The following table holds mean nearest-neighbour distance, surface energy and work function of 9 films with (010) faces, as computed with PBEsol in Quantum ESPRESSO 7.5.

<table>
<tr><th>crystal</th><th>crystal structure</th><th>film</th><th>mean nearest-neighbour distance (Å)</th><th>surface energy (J/m²)</th><th>work function (eV)</th></tr>
<tr><td>NbWO4(010)</td><td>Cmmm</td><td>14.1 Å</td><td>1.963</td><td>1.195</td><td>4.945</td></tr>
<tr><td>Hf2W2N5(010)</td><td>C2/m</td><td>6.4 Å</td><td>2.050</td><td>1.495</td><td>2.946</td></tr>
<tr><td>ZrHf2Ti2N5(010)</td><td>Imm2</td><td>6.6 Å</td><td>2.127</td><td>1.547</td><td>2.409</td></tr>
<tr><td>Pd2SiGe(010)</td><td>P2_1/m</td><td>7.0 Å</td><td>2.397</td><td>1.458</td><td>4.595</td></tr>
<tr><td>IrGe(010)</td><td>Pnma</td><td>7.1 Å</td><td>2.414</td><td>1.836</td><td>4.749</td></tr>
<tr><td>NbWMo2(010)</td><td>Cmmm</td><td>4.5 Å</td><td>2.562</td><td>3.006</td><td>4.574</td></tr>
<tr><td>WMo2(010)</td><td>Fmmm</td><td>11.1 Å</td><td>2.656</td><td>3.277</td><td>4.697</td></tr>
<tr><td>NbSb2(010)</td><td>C2/m</td><td>7.2 Å</td><td>2.785</td><td>1.448</td><td>4.468</td></tr>
<tr><td>Ca3Au(010)</td><td>Pnma</td><td>9.7 Å</td><td>2.982</td><td>0.551</td><td>2.704</td></tr>
</table>

We find no clear link between the mean nearest-neighbour distance and the work function for these crystals. The mean nearest-neighbour distance spans from 1.963 Å for NbWO4(010) to 2.982 Å for Ca3Au(010).